Calculated with r2SCAN in VASP 6.6.1, the work function and mean nearest-neighbour distance of 7 films with (11-20) faces that contain platinum are collected in the table below.

```
crystal          crystal structure   film  work function (eV)  mean nearest-neighbour distance (Å)
Ni2PtSi4(11-20)               R-3m  3.7 Å                 5.1                                2.265
Al3NiPt(11-20)                P3m1  6.2 Å                 4.7                                2.448
AuPt(11-20)                WC type  5.6 Å                 5.3                                2.615
CoPtO2(11-20)                 R-3m  8.4 Å                 4.7                                1.908
PtRu(11-20)                WC type  6.9 Å                 5.0                                2.584
BaPt(11-20)              NiAs type  7.5 Å                 2.6                                2.899
Al3CuPt(11-20)                P3m1  6.3 Å                 4.7                                2.483
```

The mean nearest-neighbour distance gives no clear indication of the work function here. The mean nearest-neighbour distance ranges from 1.908 Å for CoPtO2(11-20) to 2.899 Å for BaPt(11-20).